# Table of change in volume per atom and gap between filled and empty levels for point defects in crystals that contain oxygen

In the following table you will find 11 point defects in crystals that contain oxygen together with their change in volume per atom and gap between filled and empty levels. All of these numbers were calculated with PBEsol in the unnamed code.

```
crystal      crystal structure                      defect  change in volume (%)  gap between filled and empty levels (eV)
CaO                  rock salt                    6.25% Ge                   6.1                                      0.00
ZrHfSi2O8                   Cm  Nb-doped, cell of 36 atoms                   3.4                                      0.48
SrZrO3                    Pnma                     4.17% P                   3.1                                      0.41
AlGaO3                     R-3  Hg-doped, cell of 40 atoms                   2.8                                      0.00
Al2O3                     C2/m  As-doped, cell of 60 atoms                   2.7                                      0.36
LuVO4                   I4_1/a  Ta-doped, cell of 24 atoms                   1.6                                      2.64
Sr2TiGeO6                Fm-3m   N-doped, cell of 40 atoms                   0.6                                      0.00
GeNi2O4                 spinel   H-doped, cell of 28 atoms                  -0.2                                      0.12
LaGaO3                    R-3c  Al-doped, cell of 40 atoms                  -1.0                                      3.95
Zr2HfSnS2O6               Fmm2  Ti-doped, cell of 24 atoms                  -1.0                                      1.91
AgAuO                     Cmme  Ni-doped, cell of 24 atoms                  -1.8                                      0.00
```

The change in volume per atom and the gap between filled and empty levels do not appear to be related in any clear way here.